### Computed mean nearest-neighbour distance, work function and density of states near the Fermi level across films with (10-10) faces

For each of 13 films with (10-10) faces, the mean nearest-neighbour distance, work function and density of states near the Fermi level were calculated with PBEsol, using VASP 6.6.1, and are entered in the table.

| crystal | crystal structure | film | mean nearest-neighbour distance (Å) | work function (eV) | DOS within 0.2 eV of the Fermi level (states/eV per atom) |
|---|---|---|---|---|---|
| Y(10-10) | hcp | 9.3 Å | 3.41 | 3.370 | 1.973 |
| Mg(10-10) | hcp | 16.5 Å | 3.12 | 3.675 | 0.490 |
| InBi(10-10) | NiAs type | 14.4 Å | 3.11 | 4.275 | 0.557 |
| Sc(10-10) | hcp | 11.4 Å | 3.11 | 3.601 | 1.895 |
| Ag(10-10) | P6_3/mmc | 4.9 Å | 2.80 | 4.596 | 0.265 |
| PdTe2(10-10) | CdI2 type | 10.5 Å | 2.64 | 4.851 | 0.306 |
| NbMo2(10-10) | P-3m1 | 7.7 Å | 2.56 | 4.123 | 0.818 |
| CrFeSb2(10-10) | P-3m1 | 6.8 Å | 2.54 | 4.625 | 0.938 |
| NiTe2(10-10) | CdI2 type | 16.6 Å | 2.52 | 4.774 | 0.541 |
| NiCuSb2(10-10) | P-3m1 | 7.0 Å | 2.50 | 4.720 | 0.557 |
| Ni(10-10) | hcp | 8.5 Å | 2.40 | 5.103 | 1.808 |
| PdPtSi(10-10) | P-62m | 5.6 Å | 2.39 | 4.973 | 0.425 |
| VP(10-10) | NiAs type | 8.0 Å | 2.32 | 4.835 | 0.884 |

Of all entries, Ni(10-10) shows the largest work function (5.103 eV) and Y(10-10) the smallest (3.370 eV). In crystals whose work function is larger, the mean nearest-neighbour distance is mostly smaller. The trend fails for PdTe2(10-10) and NiCuSb2(10-10). Although the work function of PdTe2(10-10) is larger (4.851 eV, against 4.720 eV), its mean nearest-neighbour distance is larger, at 2.64 Å against 2.50 Å.